Point defects in crystals that contain nitrogen: defect formation energy, maximum shift of a host atom and outward shift of the neighbours

For 9 point defects in crystals that contain nitrogen, this entry gives defect formation energy, maximum shift of a host atom and outward shift of the neighbours as obtained from PET-OMat-S calculations in UPET.

| crystal | crystal structure | defect | defect formation energy (eV) | max. shift of a host atom (Å) | mean outward shift of neighbours (Å) |
|---|---|---|---|---|---|
| AlGaInN3 | P3m1 | Al vacancy (site 1 of 2), cell of 35 atoms | 8.171 | 0.46 | 0.4 |
| Sc4InN5 | R-3m | Sc vacancy (site 2 of 2), cell of 29 atoms | 9.100 | 0.17 | 0.2 |
| Hf2Ti5N7 | C2/m | Hf vacancy, cell of 27 atoms | 3.246 | 0.18 | 0.1 |
| AlIn2N3 | P3m1 | N vacancy (next to 3 Al and 1 In), cell of 23 atoms | 2.814 | 0.28 | 0.1 |
| Sc3InN4 | Pm-3m | In-on-Sc antisite, cell of 32 atoms | 4.463 | 0.08 | 0.1 |
| ZrTiN2 | P4/mmm | Zr-on-Ti antisite, cell of 32 atoms | -0.234 | 0.05 | 0.0 |
| Ta4CN | P-3m1 | N-on-C antisite, cell of 24 atoms | -0.786 | 0.01 | 0.0 |
| ScInN2 | R-3m | N vacancy, −2% biaxial strain in the (0001) plane, cell of 27 atoms | 2.284 | 0.13 | 0.0 |
| YScInN3 | Imm2 | Sc-on-Y antisite, cell of 30 atoms | -0.241 | 0.08 | -0.1 |

In most cases, a crystal whose defect formation energy is higher also has a larger outward shift of the neighbours. The Sc vacancy in Sc4InN5 runs against this tendency: its defect formation energy of 9.100 eV is higher than that of the Al vacancy in AlGaInN3 (8.171 eV), yet its outward shift of the neighbours, 0.2 Å, is smaller than the 0.4 Å of the Al vacancy in AlGaInN3.

All defects here are neutral. Their energies refer to atoms exchanged with the pure elements.